For 10 films that contain germanium we compute the ionisation energy, minimum direct gap and electron affinity with SCAN in VASP 6.6.1. The table gives the values. Before these calculations, we relax the crystal structures with PBEsol.

```
crystal,crystal structure,film,ionisation energy (eV),minimum direct gap (eV),electron affinity (eV)
SiGeO4(110),I4_1md,4.3 Å,9.105,3.712,5.40
Si2GeN4(100),P2_1/m,13.5 Å,7.123,2.053,5.70
Ge3N4(0001),P6_3/m,6.2 Å,6.494,1.478,5.02
RbGeCl3(100),P2_1/m,10.9 Å,6.165,4.159,2.03
MgGeN2(11-20),P3m1,6.4 Å,5.289,1.316,3.97
Cu2GeSe3(010),Cc,11.8 Å,5.076,0.356,4.82
GeSnN2(010),Ima2,7.7 Å,4.859,2.012,3.41
GeTe(11-20),R3m,8.3 Å,4.706,0.695,4.13
SiGe(010),Ama2,"22.2 Å, H-capped",4.692,0.849,3.84
Mg2Ge(111),antifluorite,11.0 Å,3.362,1.118,2.60
```

- In most cases a larger minimum direct gap comes with a higher ionisation energy.
- A comparison of Mg2Ge(111) and Cu2GeSe3(010) runs against this tendency. Mg2Ge(111) has the larger minimum direct gap of the two (1.118 eV against 0.356 eV), while its ionisation energy (3.362 eV) is lower than that of Cu2GeSe3(010) (5.076 eV).
- The minimum direct gap spans from 0.356 eV for Cu2GeSe3(010) to 4.159 eV for RbGeCl3(100).